## Computed mean nearest-neighbour distance, density and band gap of crystals that contain oxygen

Here you will find calculated values of the mean nearest-neighbour distance, density and band gap for 12 crystals that contain oxygen. The calculations were done with vdW-DF-C09 in SIESTA 5.4.2.

| crystal | mean nearest-neighbour distance (Å) | density (g/cm³) | band gap (eV) |
|---|---|---|---|
| OsO2 (rutile) | 1.95 | 11.58 | 0.0 |
| Lu2O3 (P-3m1) | 2.22 | 10.49 | 3.8 |
| ScFeBi2O6 (R-3) | 2.11 | 7.94 | 0.5 |
| LaTaO4 (P2/c) | 2.01 | 7.79 | 3.8 |
| LaLuAl2O6 (R3) | 1.98 | 7.31 | 4.9 |
| RuO2 (rutile) | 1.94 | 7.08 | 0.0 |
| LaYO3 (P2_1/m) | 2.28 | 6.24 | 3.9 |
| Sr2OsS2O2 (Imm2) | 2.29 | 6.06 | 0.0 |
| ZnGeO3 (R3m) | 1.94 | 5.44 | 0.0 |
| Ca2TiSnO6 (P4/mmm) | 2.11 | 4.61 | 3.0 |
| MgZnO2 (Ima2) | 1.98 | 4.20 | 1.8 |
| Li2O (Pn-3m) | 1.82 | 1.33 | 2.6 |

Comparing the density with the mean nearest-neighbour distance across the table, no clear pattern appears. OsO2 has the highest density in this set, 11.58 g/cm³, while Li2O has the lowest, 1.33 g/cm³.